# Crystals of space group Amm2: density, maximum atomic spin moment, formation energy and volume per atom

The table lists the density, maximum atomic spin moment, formation energy and volume per atom of 18 crystals of space group Amm2, calculated with PBEsol in VASP 6.6.1.

```
crystal      density (g/cm³)  max. spin moment of an atom (μB)  formation energy (eV/atom)  volume per atom (Å³)
Zr2HfVO8               7.067                              1.02                       -3.19                10.571
TiTaN2                10.529                              0.16                       -1.47                10.126
Zr2HfVS8               4.105                              1.19                       -1.27                22.532
Zr2HfVSe8              5.770                              1.14                       -0.99                25.029
Al3CoNiPt              8.691                              0.57                       -0.73                12.536
VMnB2                  6.270                              1.36                       -0.69                 8.442
Co5NiSi3               7.416                              0.94                       -0.42                10.888
Co5PtSi3               9.124                              1.02                       -0.42                11.608
CoRu5Si2Ge             9.811                              0.76                       -0.24                13.034
Fe3Ni5Pt4             13.872                              2.99                       -0.15                12.383
Fe2Co2NiPt            11.550                              2.73                       -0.06                11.581
Co3Pt2Re3             17.704                              1.36                       -0.05                13.197
Fe3Ni5                 8.971                              2.48                        0.00                10.666
Fe7Ni2W               10.188                              2.49                        0.03                11.281
Co4NiPd3              10.503                              1.82                        0.07                12.128
Ta2VMn3Sn2            10.922                              1.88                        0.08                15.490
MnFe5Co2Pd2            9.294                              2.79                        0.09                11.878
CoNi2Pd3              10.768                              1.99                        0.09                12.738
```

The formation energy generally follows the maximum atomic spin moment. A larger maximum atomic spin moment usually comes with a higher formation energy, though not in every case. The trend does not hold everywhere. Compared with Ta2VMn3Sn2, Fe3Ni5Pt4 has a larger maximum atomic spin moment (2.99 μB against 1.88 μB), but its formation energy is lower (-0.15 eV/atom against 0.08 eV/atom). The maximum atomic spin moment ranges from 0.16 μB for TiTaN2 to 2.99 μB for Fe3Ni5Pt4.